Calculated volume per atom, bulk modulus, longitudinal speed of sound and shear modulus of crystals of space group Pm-3m

Here the volume per atom, bulk modulus, longitudinal speed of sound and shear modulus of 18 crystals of space group Pm-3m are shown. Each value was calculated in VASP, with PBEsol as the method.

```json
[
  {"crystal": "Na4BrF3", "volume per atom (Å³)": 16.939, "bulk modulus (GPa)": 33, "longitudinal speed of sound (km/s)": 4.6, "shear modulus (GPa)": 20.35},
  {"crystal": "SnPb3F8", "volume per atom (Å³)": 16.839, "bulk modulus (GPa)": 78, "longitudinal speed of sound (km/s)": 3.9, "shear modulus (GPa)": 23.56},
  {"crystal": "Sr3MgSe4", "volume per atom (Å³)": 27.913, "bulk modulus (GPa)": 48, "longitudinal speed of sound (km/s)": 4.4, "shear modulus (GPa)": 30.00},
  {"crystal": "Sc3AlN", "volume per atom (Å³)": 16.755, "bulk modulus (GPa)": 117, "longitudinal speed of sound (km/s)": 8.3, "shear modulus (GPa)": 91.87},
  {"crystal": "La4AsP3", "volume per atom (Å³)": 27.140, "bulk modulus (GPa)": 76, "longitudinal speed of sound (km/s)": 5.0, "shear modulus (GPa)": 44.91},
  {"crystal": "Pt4SeS3", "volume per atom (Å³)": 16.005, "bulk modulus (GPa)": 171, "longitudinal speed of sound (km/s)": 4.2, "shear modulus (GPa)": 34.87},
  {"crystal": "CsNa3Cl4", "volume per atom (Å³)": 29.355, "bulk modulus (GPa)": 20, "longitudinal speed of sound (km/s)": 3.7, "shear modulus (GPa)": 9.79},
  {"crystal": "Cs3KH4", "volume per atom (Å³)": 29.056, "bulk modulus (GPa)": 11, "longitudinal speed of sound (km/s)": 2.6, "shear modulus (GPa)": 7.95},
  {"crystal": "Nb4CN3", "volume per atom (Å³)": 10.617, "bulk modulus (GPa)": 332, "longitudinal speed of sound (km/s)": 8.3, "shear modulus (GPa)": 179.75},
  {"crystal": "Na8SeO3", "volume per atom (Å³)": 16.947, "bulk modulus (GPa)": 38, "longitudinal speed of sound (km/s)": 5.1, "shear modulus (GPa)": 20.67},
  {"crystal": "Lu3InC", "volume per atom (Å³)": 21.025, "bulk modulus (GPa)": 94, "longitudinal speed of sound (km/s)": 4.4, "shear modulus (GPa)": 78.91},
  {"crystal": "Sc3ZrN4", "volume per atom (Å³)": 11.310, "bulk modulus (GPa)": 232, "longitudinal speed of sound (km/s)": 9.5, "shear modulus (GPa)": 177.09},
  {"crystal": "Ca3SiO", "volume per atom (Å³)": 20.201, "bulk modulus (GPa)": 65, "longitudinal speed of sound (km/s)": 7.2, "shear modulus (GPa)": 54.09},
  {"crystal": "SrMg3O4", "volume per atom (Å³)": 11.893, "bulk modulus (GPa)": 129, "longitudinal speed of sound (km/s)": 8.0, "shear modulus (GPa)": 89.49},
  {"crystal": "SnPb3Te4", "volume per atom (Å³)": 32.827, "bulk modulus (GPa)": 46, "longitudinal speed of sound (km/s)": 3.2, "shear modulus (GPa)": 28.02},
  {"crystal": "Co4N", "volume per atom (Å³)": 9.882, "bulk modulus (GPa)": 252, "longitudinal speed of sound (km/s)": 6.9, "shear modulus (GPa)": 111.21},
  {"crystal": "Cs4Cl3F", "volume per atom (Å³)": 38.385, "bulk modulus (GPa)": 16, "longitudinal speed of sound (km/s)": 2.7, "shear modulus (GPa)": 7.24},
  {"crystal": "Ba4Te3Se", "volume per atom (Å³)": 40.286, "bulk modulus (GPa)": 34, "longitudinal speed of sound (km/s)": 3.4, "shear modulus (GPa)": 18.79}
]
```

The highest bulk modulus in the table is found for Nb4CN3 (332 GPa), and the lowest bulk modulus for Cs3KH4 (11 GPa). A higher shear modulus mostly goes with a higher bulk modulus in this table, but not in every case. Not all crystals follow the trend, as Lu3InC and Pt4SeS3 show. The shear modulus is higher for Lu3InC (78.91 GPa versus 34.87 GPa), but the bulk modulus of Lu3InC, 94 GPa, is lower than that of Pt4SeS3, 171 GPa. Another exception is seen when Sr3MgSe4 is compared with SnPb3F8. Although the shear modulus of Sr3MgSe4 is higher (30.00 GPa versus 23.56 GPa), the bulk modulus of Sr3MgSe4 is lower, with 48 GPa against 78 GPa. The 4 crystals that contain nitrogen have a mean bulk modulus of 233 GPa. For the others, a mean of 61 GPa is found.